## Mean nearest-neighbour distance and density of crystals of space group P4/mmm

The mean nearest-neighbour distance and density of 12 crystals of space group P4/mmm were calculated with PBE+D3(BJ) in the unnamed plane-wave code and are gathered in the table that follows. Mean atomic masses are listed for reference. They follow from the formulas rather than from the calculations.

| crystal | mean atomic mass (u) | mean nearest-neighbour distance (Å) | density (g/cm³) |
|---|---|---|---|
| CuCl2 | 44.8 | 2.2469 | 2.96 |
| CuBr2 | 74.5 | 2.3972 | 4.17 |
| CuI2 | 105.8 | 2.5941 | 4.70 |
| ScAgO2 | 46.2 | 2.1738 | 5.48 |
| CuScO2 | 35.1 | 2.0345 | 5.63 |
| AlAgO2 | 41.7 | 2.0095 | 5.67 |
| GaAlN2 | 31.2 | 2.0702 | 5.83 |
| Sr2ZrHfO6 | 54.1 | 2.2381 | 6.34 |
| InAgO2 | 63.7 | 2.2268 | 7.23 |
| TiVZn6 | 61.4 | 2.6703 | 7.39 |
| TlBi | 206.7 | 3.3970 | 11.24 |
| AuBi | 203.0 | 3.1100 | 14.56 |

The mean nearest-neighbour distance ranges from 2.0095 Å for AlAgO2 to 3.3970 Å for TlBi. As a rule, though with exceptions, a crystal whose mean atomic mass is higher also has a larger mean nearest-neighbour distance.

Among the crystals that break the pattern are CuBr2 and TiVZn6, where a higher mean atomic mass for CuBr2 (74.5 u against 61.4 u) goes with a smaller mean nearest-neighbour distance (2.3972 Å against 2.6703 Å). The same pattern is broken again by AlAgO2 and GaAlN2. Here AlAgO2 shows the higher mean atomic mass (41.7 u, while GaAlN2 has 31.2 u), and still the mean nearest-neighbour distance of AlAgO2, 2.0095 Å, is smaller than the 2.0702 Å of GaAlN2. Replacing one element by the next one down its group raises the mean nearest-neighbour distance at every step: CuCl2 2.2469 Å, CuBr2 2.3972 Å, CuI2 2.5941 Å.